We calculate the net spin moment per atom and maximum atomic orbital moment of 19 crystals of three elements. We use PBEsol+SOC and run the calculations in VASP 6.6.1. The table below shows the results. The crystal structures come from an earlier relaxation with r2SCAN. Mean atomic mass is a property of the formula. It is not an output of the calculations.

| crystal | structure | mean atomic mass (u) | net moment per atom (μB) | max. orbital moment of an atom (μB) |
|---|---|---|---|---|
| BiFeO3 | R3c | 62.6 | 0.00 | 0.03 |
| CoPtCl6 | R-3 | 58.3 | 0.37 | 0.11 |
| SrCrO2 | P4/mmm | 42.9 | 0.00 | 0.03 |
| CoPtH6 | R-3 | 32.5 | 0.12 | 0.03 |
| TiNbCo4 | F-43m | 62.8 | 0.23 | 0.03 |
| CuGeO3 | R-3 | 36.8 | 0.20 | 0.08 |
| TiNiO3 | R-3 | 30.9 | 0.40 | 0.14 |
| CdCoO2 | P4/nmm | 50.8 | 0.76 | 0.25 |
| Ga2CoIr | P4/mmm | 97.6 | 0.09 | 0.01 |
| Mn3CdGe2 | P6/mmm | 70.4 | 1.28 | 0.01 |
| Co8BC3 | C2/m | 43.2 | 0.18 | 0.02 |
| Ta2CuO6 | P-42_1m | 57.9 | 0.11 | 0.10 |
| MnAlCo2 | Heusler | 49.9 | 1.01 | 0.01 |
| CrBiO3 | R3c | 61.8 | 0.00 | 0.04 |
| RbCr5S8 | C2/m | 43.0 | 1.07 | 0.02 |
| BaNi4O8 | R-3m | 38.5 | 0.15 | 0.08 |
| HfTiF6 | Fm-3m | 42.5 | 0.25 | 0.08 |
| V6AlSn | Pm-3 | 56.4 | 0.15 | 0.00 |
| Cr5AlSi4 | P4/mmm | 39.9 | 0.75 | 0.01 |

Compare the net spin moment per atom with the mean atomic mass. No clear trend links them in this set.